The values in this table come from SevenNet-0 calculations in SevenNet and cover the bulk modulus and shear modulus of 10 crystals of space group Cmcm.

```
crystal     bulk modulus (GPa)  shear modulus (GPa)
TiCrB3                   226.0                 91.0
TiMoB3                   273.1                 81.4
TiWB3                    291.7                 76.2
Ti2GaFeCo2               159.0                 44.3
AsPO4                     80.8                 38.1
GdCN2F                    86.5                 38.1
Hf3Pt2Si3                163.0                 36.1
NbCrO4                    85.5                 32.2
TiVO4                     78.9                 28.8
Ca4BiSbO                  42.4                 20.1
```

The table shows a tendency for the bulk modulus to increase along with the shear modulus. TiCrB3 departs from this tendency: its shear modulus is higher than that of TiWB3 (91.0 GPa against 76.2 GPa), yet its bulk modulus is lower (226.0 GPa against 291.7 GPa). Averaged over the 3 crystals that contain boron, the shear modulus is 82.9 GPa, compared with 34.0 GPa for the rest. The highest shear modulus belongs to TiCrB3 (91.0 GPa), the lowest to Ca4BiSbO (20.1 GPa).